**Crystals of space group R3m that contain selenium, calculated minimum optical phonon frequency and band gap**

Listed are 11 crystals of space group R3m that contain selenium with their minimum optical phonon frequency and band gap, as calculated with LDA in VASP.

```
crystal	min. optical phonon at Γ (cm⁻¹)	band gap (eV)
Mg3CdSe3S	59.38	2.03
NaAlSeS	45.50	0.87
ZnCdSe2	40.96	0.60
Zn5TeSe4	32.12	0.42
AlCuSeS	53.01	0.25
TlBiTeSe	52.95	0.17
ZnHgSe2	30.65	0.00
AgAuSeS	23.49	0.00
CdPbTeSe	64.77	0.00
AlAgSeS	42.97	0.00
Cd2Sn2Se3S	46.61	0.00
```

The minimum optical phonon frequency varies without clear regard to the band gap.

Measured band gaps are usually larger than those from LDA.